Listed here are formation energy and volume per atom for 14 crystals of space group Cc that contain fluorine. They were obtained from calculations with VASP at the PBE+U level.

| crystal | formation energy (eV/atom) | volume per atom (Å³) |
|---|---|---|
| Ba2MnOF6 | -3.446 | 15.5 |
| Li4Fe2OF8 | -2.811 | 10.5 |
| LiYFeF6 | -3.552 | 13.0 |
| Ca2CrOF6 | -3.463 | 12.8 |
| CaLiMnF6 | -3.379 | 12.9 |
| SrLiMnF6 | -3.382 | 14.2 |
| RbCd3CoF9 | -2.445 | 19.0 |
| BaLiMnF6 | -3.384 | 15.5 |
| BaCoNiF6 | -2.988 | 15.8 |
| Sr2MnOF6 | -3.428 | 13.6 |
| BaMnAgF6 | -2.922 | 18.0 |
| BaNaMnF6 | -3.344 | 17.0 |
| Ba2CrOF6 | -3.547 | 15.7 |
| LiV2O2F3 | -2.904 | 11.4 |

The highest formation energy in the table belongs to RbCd3CoF9 (-2.445 eV/atom), the lowest to LiYFeF6 (-3.552 eV/atom). Sorting the crystals by formation energy gives no systematic ordering of the volume per atom. CaLiMnF6 (formation energy -3.379 eV/atom) and BaNaMnF6 (formation energy -3.344 eV/atom) are nearly matched in formation energy. Their volumes per atom, 12.9 Å³ and 17.0 Å³, are not.

Calculations of this type do not show that all of these crystals can be made. Some have not been made and exist only on paper.